Table of density of states near the Fermi level, mean nearest-neighbour distance and surface energy for films with (10-10) faces

For 13 films with (10-10) faces, we calculated the density of states near the Fermi level, mean nearest-neighbour distance and surface energy with r2SCAN, using the unnamed code. The results are collected in the table below.

| crystal | crystal structure | film | DOS within 0.2 eV of the Fermi level (states/eV per atom) | mean nearest-neighbour distance (Å) | surface energy (J/m²) |
|---|---|---|---|---|---|
| Zr2AlC(10-10) | P6_3/mmc | 5.7 Å | 0.857 | 2.37 | 2.2 |
| TaVC2(10-10) | R-3m | 3.6 Å | 0.534 | 2.02 | 2.9 |
| Cu3Ge(10-10) | P6_3/mmc | 13.6 Å | 0.328 | 2.53 | 1.1 |
| CoPdO2(10-10) | R-3m | 5.8 Å | 0.516 | 1.86 | 2.4 |
| ThRh2(10-10) | P6_3/mmc | 12.1 Å | 0.581 | 2.68 | 1.6 |
| Ag2Pd7(10-10) | P-31m | 8.3 Å | 1.443 | 2.70 | 1.6 |
| ZrO(10-10) | P-62m | 16.7 Å | 0.345 | 2.18 | 2.5 |
| ZrN(10-10) | NiAs type | 8.3 Å | 0.356 | 2.24 | 2.2 |
| AgPtBi2(10-10) | P-3m1 | 3.8 Å | 0.253 | 2.78 | 0.5 |
| ScOs2(10-10) | P6_3/mmc | 13.4 Å | 1.042 | 2.63 | 2.6 |
| TaNb5N6(10-10) | P-62m | 4.4 Å | 0.770 | 2.11 | 3.2 |
| CoS(10-10) | NiAs type | 8.6 Å | 0.822 | 2.24 | 0.7 |
| InSn(10-10) | NiAs type | 8.0 Å | 0.565 | 3.01 | 0.4 |

As a rule, the surface energy tends to be lower where the mean nearest-neighbour distance is larger. Against the tendency, the surface energy of ScOs2(10-10) is higher than that of ZrN(10-10) (2.6 J/m² against 2.2 J/m²), even though ScOs2(10-10) has the larger mean nearest-neighbour distance (2.63 Å against 2.24 Å). InSn(10-10) has the largest mean nearest-neighbour distance in the table, 3.01 Å, and CoPdO2(10-10) the smallest, 1.86 Å.